The calculations used PBE0 as implemented in the unnamed plane-wave code. They were carried out for 6 crystals of space group I-42d. The table gives the resulting band gaps. The column of mean atomic mass was not calculated. It is derived from each formula.

| crystal | band gap (eV) | mean atomic mass (u) |
|---|---|---|
| CdSnAs2 | 0.73 | 95 |
| CdGeAs2 | 0.99 | 84 |
| GeSe2 | 3.23 | 77 |
| GeS2 | 4.49 | 46 |
| SiS2 | 4.99 | 31 |
| SiO2 | 8.37 | 20 |

Ranking the crystals by mean atomic mass gives exactly their ranking by band gap turned around. SiO2 has the largest band gap of the table, 8.37 eV. CdSnAs2 has the smallest, 0.73 eV.